The electron affinity and ionisation energy shown for these 10 sheets that contain sulfur come from PBEsol calculations run in PySCF.

\begin{tabular}{lrr}
\hline
crystal & electron affinity (eV) & ionisation energy (eV) \\
\hline
As2S3 & 3.53 & 5.5 \\
Pt3TeSe3S2 & 4.14 & 5.6 \\
Bi2S3 & 5.33 & 6.4 \\
FePS3 & 4.51 & 4.8 \\
HfS2 & 5.31 & 6.5 \\
GeSn2S3 & 3.18 & 4.5 \\
Hf4SeS7 & 5.32 & 6.3 \\
Hf4Se3S5 & 5.32 & 6.0 \\
GeS & 3.34 & 4.5 \\
Hf2Se3S & 5.19 & 5.7 \\
\hline
\end{tabular}

Crystals with a higher ionisation energy tend to have a larger electron affinity, though not in every case. One exception is HfS2. It has a higher ionisation energy than Hf4SeS7, 6.5 eV against 6.3 eV, but a smaller electron affinity, 5.31 eV against 5.32 eV. Bi2S3 has the largest electron affinity in the table (5.33 eV). The smallest belongs to GeSn2S3 (3.18 eV).